Comparing maximum atomic spin moment, band gap and mean nearest-neighbour distance across crystals of space group Fm-3m

Here we have calculated the maximum atomic spin moment, band gap and mean nearest-neighbour distance for 10 crystals of space group Fm-3m, using PBEsol as the method and VASP 6.6.1 as the program, and collected the results in a table.

```
crystal     max. spin moment of an atom (μB)  band gap (eV)  mean nearest-neighbour distance (Å)
Cs2GdAgCl6                               6.8            1.9                               2.8615
Cs2KHoCl6                                3.8            0.8                               2.8921
VFeNi6                                   3.0            0.0                               2.4757
Fe3Pd                                    2.8            0.0                               2.5246
Fe2SnPbO6                                2.7            0.0                               2.0584
Sr2FeBiO6                                2.5            0.0                               2.0999
La2TiMnO6                                1.3            0.0                               2.0669
MnW3                                     0.8            0.0                               2.6623
K2AgRuF6                                 0.8            0.0                               2.2381
ReWPb2O6                                 0.3            0.0                               2.1432
```

There is a clear trend between the band gap and the mean nearest-neighbour distance. On the whole, the crystals with a larger band gap also show a larger mean nearest-neighbour distance. Not every pair follows the trend, however. Cs2GdAgCl6 has a larger band gap than Cs2KHoCl6, with 1.9 eV compared with 0.8 eV, but its mean nearest-neighbour distance of 2.8615 Å is smaller than the 2.8921 Å of Cs2KHoCl6. Reading down the column, we find that the mean nearest-neighbour distance is largest for Cs2KHoCl6, at 2.8921 Å, and smallest for Fe2SnPbO6, at 2.0584 Å.